This table holds the calculated band gap, maximum lasting d-shell moment and maximum instantaneous d-shell moment of 6 crystals of space group Fm-3m. The calculations were done in w2dynamics 1.1.5 on the bands of Quantum ESPRESSO 7.5 at the PBEsol+DMFT level. All calculations start from structures relaxed beforehand with HSE06. DMFT describes the paramagnet at 600 K. The mean atomic mass in the table is not a calculated result. It follows directly from the formula.

| crystal | band gap (eV) | mean atomic mass (u) | max. lasting moment of a d shell (μB) | max. instantaneous moment of a d shell (μB) |
|---|---|---|---|---|
| RuPb2BiO6 | 0.4 | 82.0 | 2.41 | 2.72 |
| Sr2RuBiO6 | 0.2 | 58.1 | 2.49 | 2.79 |
| Ba2ScRuO6 | 1.1 | 51.7 | 2.31 | 2.64 |
| Ca2RuBiO6 | 0.3 | 48.6 | 2.50 | 2.80 |
| Ba2RuBO6 | 0.8 | 48.3 | 2.26 | 2.60 |
| Ca2AlRuO6 | 0.9 | 30.4 | 2.24 | 2.57 |

On the whole, a larger maximum instantaneous d-shell moment tends to come with a smaller band gap. Ba2ScRuO6 and Ba2RuBO6 go against this tendency. With a maximum instantaneous d-shell moment of 2.64 μB, Ba2ScRuO6 is above Ba2RuBO6 (2.60 μB), while the band gap of Ba2ScRuO6, 1.1 eV, is larger than that of Ba2RuBO6, 0.8 eV. The 3 crystals that contain bismuth have a mean band gap of 0.3 eV, while the others average 0.9 eV.